**Table: Fermi velocity, lattice parameter a and density of crystals with the rock-salt structure that contain selenium**

For 7 crystals with the rock-salt structure that contain selenium, the Fermi velocity, lattice parameter a and density were calculated with PBE+D3(BJ) using GPAW. The results are tabulated below.

```
crystal  mean Fermi velocity (×10⁵ m/s)  a (Å)  density (g/cm³)
BiSe                                9.8  6.071              8.5
LaSe                                6.8  6.036              6.6
InSe                                8.6  5.830              6.5
AuSe                               10.7  5.435             11.4
ScSe                                6.7  5.391              5.3
ZnSe                                5.0  5.280              6.5
CuSe                                8.4  5.071              7.3
```

The table showed a tendency for the Fermi velocity to be higher in crystals whose density was higher. LaSe and InSe were one exception. Although LaSe had the higher density (6.6 g/cm³, against 6.5 g/cm³ for InSe), its Fermi velocity of 6.8 ×10⁵ m/s was lower than the 8.6 ×10⁵ m/s of InSe. The Fermi velocity ranged from 5.0 ×10⁵ m/s for ZnSe up to 10.7 ×10⁵ m/s for AuSe.